Calculations with PBE+D3(BJ) in VASP gave distance to the site's neighbours, maximum gap near the Fermi level and change in volume per atom for 7 point defects in crystals that contain sulfur, as tabulated below.

```
crystal,crystal structure,defect,mean distance to neighbours (Å),max. gap near the Fermi level (eV),change in volume (%)
Pt3SnSe2S6,P3m1,"I-doped, cell of 36 atoms",2.6841,0.20,1.697
ZrSnSe3S,P3m1,"Br-doped, −1% biaxial strain in the (0001) plane, cell of 24 atoms",2.8050,0.24,0.355
MoSeS,P-6m2,"Br-doped, cell of 24 atoms",2.6446,0.38,1.652
W4TeS7,P3m1,"Mo-doped, cell of 36 atoms",2.4153,0.39,-0.022
ZrHf3Se4S4,P3m1,"Cl-doped, cell of 36 atoms",2.6833,0.56,-0.115
WMoS4,P-6m2,"In-doped, −3% biaxial strain in the (0001) plane, cell of 24 atoms",2.5358,0.58,0.657
AlAsSe2S2,P-4,"Sb-doped, cell of 24 atoms",2.4686,1.24,2.419
```

The largest distance to the site's neighbours in the table belongs to Br-doped ZrSnSe3S at 2.8050 Å, the smallest to Mo-doped W4TeS7 at 2.4153 Å. Maximum gap near the Fermi level and distance to the site's neighbours tend to move in opposite directions: where maximum gap near the Fermi level is larger, distance to the site's neighbours is usually smaller. In-doped WMoS4 and Mo-doped W4TeS7 run against this tendency. In-doped WMoS4 has the larger maximum gap near the Fermi level, 0.58 eV against 0.39 eV, yet its distance to the site's neighbours is larger: 2.5358 Å against 2.4153 Å.